The table lists the mean nearest-neighbour distance, density and band gap of 9 crystals of three elements, calculated with optB86b-vdW+U in VASP 6.6.1.

```
crystal	mean nearest-neighbour distance (Å)	density (g/cm³)	band gap (eV)
Hg2SeS (R3m)	2.6021	7.572	0.000
GaInO2 (P4mm)	2.0430	5.644	0.000
GaHgO2 (P4mm)	2.0662	8.504	0.000
GaAgO2 (P4/mmm)	2.0741	6.786	0.000
Cd2SeS (R3m)	2.5769	5.124	0.560
Cu6SiO8 (F-43m)	1.8176	4.201	0.580
ZnGeP2 (I-42d)	2.3523	4.130	1.177
Zn2SeS (R3m)	2.3399	4.886	1.907
Mg2SeS (R3m)	2.4850	2.705	2.695
```

No clear relation between mean nearest-neighbour distance and band gap was seen in this table. The largest mean nearest-neighbour distance was found for Hg2SeS, at 2.6021 Å. The smallest mean nearest-neighbour distance belonged to Cu6SiO8, at 1.8176 Å.